Calculated surface energy and work function for films with (110) faces

Calculated values of surface energy and work function for 10 films with (110) faces follow. All runs used r2SCAN in the unnamed code.

| crystal | crystal structure | film | surface energy (J/m²) | work function (eV) |
|---|---|---|---|---|
| Na2CdSi(110) | F-43m | 7.4 Å | 0.48 | 2.39 |
| MgTi(110) | CsCl type | 14.1 Å | 1.39 | 3.75 |
| ZrSi2(110) | Fddd | 8.8 Å | 2.04 | 3.84 |
| TiVC2(110) | P4/mmm | 12.6 Å | 1.42 | 4.11 |
| TiPtGe(110) | half-Heusler | 8.4 Å | 2.11 | 4.29 |
| TaNbRu2(110) | P4/mmm | 8.7 Å | 2.56 | 4.69 |
| InAs(110) | rock salt | 4.0 Å | 0.46 | 4.69 |
| Ta3WMo2(110) | P4/mmm | 6.8 Å | 3.06 | 4.74 |
| GeN2(110) | Pa-3 | 8.3 Å | 2.71 | 5.15 |
| RuOsB4(110) | Pmm2 | 9.7 Å | 2.17 | 5.42 |

The work function ranges from 2.39 eV for Na2CdSi(110) to 5.42 eV for RuOsB4(110). Crystals with a larger work function mostly have a higher surface energy. InAs(110) runs against this: its work function is larger than that of ZrSi2(110) (4.69 eV against 3.84 eV), but its surface energy is lower (0.46 J/m² against 2.04 J/m²). The surface energy of InAs(110) is 0.46 J/m², that of Ta3WMo2(110) 3.06 J/m², although their work function is nearly the same (4.69 eV against 4.74 eV).